Here you find 8 single layers that contain tellurium with their electron affinity, band gap and ionisation energy, each calculated with SCAN in GPAW. The structures come from an earlier relaxation with PBE, not with the method used here.

```
crystal        electron affinity (eV)  band gap (eV)  ionisation energy (eV)
MnBiSbTe4                         4.2           0.62                   4.802
Ge2TeS                            3.4           1.06                   4.461
Ge4TeS3                           3.3           1.30                   4.612
AlGaIn2Te2Se2                     4.5           0.68                   5.228
Ge4Te3S                           3.5           0.92                   4.452
GeTe                              3.5           0.90                   4.394
InTe                              4.1           1.57                   5.623
MoTe2                             3.8           1.17                   4.986
```

You can see a tendency for the ionisation energy to be higher where the electron affinity is larger. GeTe and Ge4TeS3 go against the tendency. The electron affinity of GeTe is larger (3.5 eV, compared with 3.3 eV), and still its ionisation energy is lower: 4.394 eV compared with 4.612 eV. Of all entries, AlGaIn2Te2Se2 shows the largest electron affinity (4.5 eV) and Ge4TeS3 the smallest (3.3 eV).